# Formation energy and volume per atom of crystals that contain cobalt

The table lists the formation energy and volume per atom of 10 crystals that contain cobalt, calculated with PBE in GPAW 26.7.0.

```
crystal     structure  formation energy (eV/atom)  volume per atom (Å³)
Al2CoIr        P4/mmm                       -0.75                  12.8
Al2CoNi          P2_1                       -0.51                  12.3
NaCoCuS2         P3m1                       -0.48                  17.3
VCo2NiSi2      Pmn2_1                       -0.46                  11.8
CoNi2RuSi8       Cmmm                       -0.38                  13.7
AlFeCo2       Heusler                       -0.36                  11.6
AlCoCuIr        F-43m                       -0.24                  12.7
CoGe            P2_13                       -0.20                  12.5
Co3NiGe4           R3                       -0.19                  12.6
CoAuPb4          I422                        0.14                  24.6
```

No crystal in the table exceeds the formation energy of CoAuPb4, which is 0.14 eV/atom, and none falls below that of Al2CoIr, which is -0.75 eV/atom. In this set of crystals, volume per atom and formation energy appear to be unrelated. Compare Al2CoIr and Co3NiGe4. Their volumes per atom, 12.8 Å³ and 12.6 Å³, are close, while their formation energies, -0.75 eV/atom and -0.19 eV/atom, differ markedly.

Volumes calculated with PBE are usually slightly larger than measured ones. The densities are correspondingly slightly too low. These calculations say nothing about whether each crystal can be made. Some of the crystals exist only on paper.